### Table of crystals of space group Pm that contain phosphorus with band gap, effective hole mass, mean nearest-neighbour distance and formation energy

Below are band gap, effective hole mass, mean nearest-neighbour distance and formation energy for 16 crystals of space group Pm that contain phosphorus. All numbers come from our own r2SCAN calculations in the unnamed code.

| crystal | band gap (eV) | hole mass (mₑ) | mean nearest-neighbour distance (Å) | formation energy (eV/atom) |
|---|---|---|---|---|
| TaNbP2O10 | 2.4 | 2.60 | 1.649 | -2.247 |
| AlGa3SbAsP2 | 0.6 | 0.23 | 2.417 | -0.412 |
| Ga6SbAs2P3 | 0.8 | 0.18 | 2.399 | -0.418 |
| AlGa2As2P | 1.7 | 0.21 | 2.402 | -0.535 |
| Al2Ga3In2BP8 | 1.0 | 0.27 | 2.297 | -0.412 |
| Al3GaSb3P | 0.8 | 0.23 | 2.526 | -0.310 |
| Ga7BP8 | 1.3 | 0.30 | 2.237 | -0.452 |
| Al2GaIn2B3P8 | 0.7 | 0.29 | 2.177 | -0.229 |
| In4As3P | 0.3 | 0.08 | 2.603 | -0.375 |
| Ga4In4AsP7 | 1.3 | 0.19 | 2.423 | -0.423 |
| Ga4SbAsP2 | 0.3 | 0.14 | 2.408 | -0.366 |
| Al7GaP8 | 2.1 | 0.44 | 2.368 | -0.713 |
| Al3Ga2InP6 | 1.8 | 0.33 | 2.375 | -0.597 |
| GaIn2BP4 | 0.5 | 0.25 | 2.228 | -0.159 |
| Ga6Sb2AsP3 | 0.5 | 0.14 | 2.420 | -0.360 |
| Ga4In4As7P | 0.4 | 0.08 | 2.493 | -0.404 |

We see a general tendency for a larger mean nearest-neighbour distance to go with a smaller effective hole mass. Al3GaSb3P and Ga4SbAsP2 do not fit the tendency. With the larger mean nearest-neighbour distance (2.526 Å against 2.408 Å), Al3GaSb3P still has the larger effective hole mass (0.23 mₑ against 0.14 mₑ). Likewise, the comparison of Al3Ga2InP6 with GaIn2BP4 runs against the tendency. Al3Ga2InP6 has the larger mean nearest-neighbour distance, 2.375 Å compared with 2.228 Å, but its effective hole mass of 0.33 mₑ is larger than the 0.25 mₑ we compute for GaIn2BP4.